The table lists the maximum zone-centre phonon frequency without LO shift, formation energy and volume per atom of 6 crystals that contain zirconium, as calculated with SevenNet-0 in SevenNet 0.13.0.

\begin{tabular}{lrrr}
\hline
crystal & max. phonon at Γ, no LO shift (cm⁻¹) & formation energy (eV/atom) & volume per atom (Å³) \\
\hline
ZrHf3N4 (P-6m2) & 629.8 & -1.7423 & 11.8 \\
Zr2TiSn3O9 (Amm2) & 718.9 & -2.3784 & 14.5 \\
CaZrN2 (R-3m) & 564.9 & -1.5076 & 13.5 \\
ZrNb2Pb3O9 (Cmmm) & 609.4 & -2.1002 & 14.3 \\
ZrW2N3 (I4/mmm) & 638.9 & -0.4614 & 10.9 \\
PbZrO3 (P4mm) & 533.7 & -2.4576 & 15.2 \\
\hline
\end{tabular}

Of all crystals listed, PbZrO3 has the largest volume per atom (15.2 Å³), while ZrW2N3 has the smallest (10.9 Å³). As a general tendency, the formation energy is lower where the volume per atom is larger. An exception is found in CaZrN2 and ZrHf3N4: although the volume per atom of CaZrN2 is larger (13.5 Å³ against 11.8 Å³), its formation energy is higher than that of ZrHf3N4 (-1.5076 eV/atom against -1.7423 eV/atom).